### Calculated formation energy and maximum zone-centre phonon frequency without LO shift of crystals of three elements

The following table contains calculated values of the formation energy and maximum zone-centre phonon frequency without LO shift for 16 crystals of three elements. The calculations were performed in UPET 0.3.1 with PET-OMat-S+D3(BJ).

| crystal | formation energy (eV/atom) | max. phonon at Γ, no LO shift (cm⁻¹) |
|---|---|---|
| Si3C3N8 (R3) | -0.281 | 1656 |
| Al6PN5 (P-6m2) | -0.325 | 1008 |
| Hf2GeN4 (Pm) | -1.086 | 871 |
| TiSiC2 (P3m1) | -0.153 | 845 |
| VBiC2 (R3m) | 0.960 | 748 |
| LiAl5S8 (F-43m) | -1.262 | 517 |
| Mg2PBr (R3m) | -0.801 | 414 |
| Ga2InP3 (C222) | -0.314 | 373 |
| Hf3SeS5 (P3m1) | -1.645 | 332 |
| GaAlSb2 (Cm) | -0.070 | 327 |
| Lu2SeS2 (P-3m1) | -1.620 | 296 |
| Zn2BrCl3 (P3m1) | -1.264 | 268 |
| CdHgCl4 (P-4m2) | -1.039 | 260 |
| Ga3InAs4 (P-43m) | -0.242 | 249 |
| Ga3In2Sb5 (I-4m2) | -0.052 | 215 |
| HgPb3Se4 (Pm) | -0.315 | 160 |

The formation energy ranges from -1.645 eV/atom for Hf3SeS5 to 0.960 eV/atom for VBiC2. The values of formation energy do not follow those of maximum zone-centre phonon frequency without LO shift in any recognizable pattern here. The 3 crystals that contain sulfur have a mean formation energy of -1.509 eV/atom, compared with -0.383 eV/atom for the remaining crystals.